## Crystals of space group R-3c: volume per atom and band gap

For 10 crystals of space group R-3c, the table gives volume per atom and band gap. Everything in it was computed with WC in SIESTA.

| crystal | volume per atom (Å³) | band gap (eV) |
|---|---|---|
| CuBiO3 | 13.28 | 0.000 |
| In2O3 | 13.05 | 0.851 |
| ScBiO3 | 13.04 | 1.947 |
| ScInO3 | 12.27 | 1.798 |
| SrTiO3 | 11.85 | 1.921 |
| NbCuO3 | 10.98 | 0.356 |
| Rh2O3 | 10.53 | 0.592 |
| Ga2O3 | 9.88 | 2.412 |
| ScAlO3 | 9.47 | 3.975 |
| Al2O3 | 8.63 | 5.929 |

Crystals with a larger band gap mostly have a smaller volume per atom, though not in every case. ScBiO3 and Rh2O3 go against it. The band gap of ScBiO3 is larger than that of Rh2O3 (1.947 eV and 0.592 eV), but the volume per atom of ScBiO3 is larger: 13.04 Å³ compared with 10.53 Å³. Of all the crystals listed, CuBiO3 has the largest volume per atom and Al2O3 the smallest volume per atom: 13.28 Å³ and 8.63 Å³, respectively.